Crystals that contain boron: formation energy and density

For 11 crystals that contain boron, the table gives the formation energy and density that GPAW yields at the LDA level. The column for mean atomic mass follows directly from each formula and involves no calculation of the crystal.

| crystal | structure | mean atomic mass (u) | formation energy (eV/atom) | density (g/cm³) |
|---|---|---|---|---|
| Al5BN6 | P3m1 | 19.1 | -1.491 | 3.32 |
| TiAl2B6 | R-3m | 18.5 | -0.359 | 3.74 |
| Al2InBAs4 | Pm | 59.9 | -0.149 | 4.76 |
| AlGaIn2B2As6 | Cm | 66.5 | -0.053 | 5.42 |
| Al2In4B2Sb3As5 | P1 | 79.7 | 0.034 | 5.52 |
| RuB4 | Pnnm | 28.9 | -0.015 | 6.06 |
| GaBSb2 | P-4m2 | 81.0 | 0.260 | 6.08 |
| B3BiAs2 | P3m1 | 65.2 | 0.352 | 7.07 |
| CoB | NiAs type | 34.9 | -0.378 | 7.44 |
| CeRh3B | Pm-3m | 91.9 | -0.703 | 10.62 |
| CeIr3B | Pm-3m | 145.5 | -0.481 | 16.43 |

The formation energy reaches its maximum for B3BiAs2 (0.352 eV/atom) and its minimum for Al5BN6 (-1.491 eV/atom). Across the table, the mean atomic mass gives no clear guide to the formation energy. Splitting the table, we find a mean formation energy of 0.046 eV/atom for the 4 crystals that contain arsenic and of -0.452 eV/atom for all others. LDA usually gives volumes slightly smaller than measured, and so densities slightly too high.